Calculated Poisson's ratio, formation energy and Debye temperature for crystals of three elements

This brief covers 11 crystals of three elements. For each, it gives Poisson's ratio, formation energy and Debye temperature. The values come from MACE-MPA-0 calculations run in MACE.

| crystal | structure | Poisson's ratio | formation energy (eV/atom) | elastic Debye temperature (K) |
|---|---|---|---|---|
| ZnCoTe2 | P-4m2 | 0.2922 | -0.12 | 206.3 |
| LuAuSn | half-Heusler | 0.3110 | -0.82 | 220.4 |
| Ga2GeS | I-42d | 0.3241 | -0.28 | 266.9 |
| BaPd2P2 | I4/mmm | 0.3440 | -0.76 | 273.2 |
| Zn5SeS4 | R3m | 0.3052 | -0.79 | 321.7 |
| Ga5SbP4 | I-4 | 0.2614 | -0.36 | 363.7 |
| TiNiSi | P-62m | 0.2964 | -0.80 | 522.5 |
| Li6CS | P-6m2 | 0.3122 | -0.30 | 524.0 |
| Ta3Nb2N5 | Cm | 0.3156 | -1.09 | 565.9 |
| TaNbC2 | P4/nmm | 0.2659 | -0.59 | 626.3 |
| NbMoN2 | P-3m1 | 0.3011 | -0.66 | 688.3 |

ZnCoTe2 has the highest formation energy in the table: -0.12 eV/atom. Ta3Nb2N5 has the lowest: -1.09 eV/atom. In this set, the formation energy does not follow the Debye temperature in any clear way. TiNiSi and Li6CS match closely in Debye temperature (522.5 K, 524.0 K). They part clearly in formation energy (-0.80 eV/atom, -0.30 eV/atom).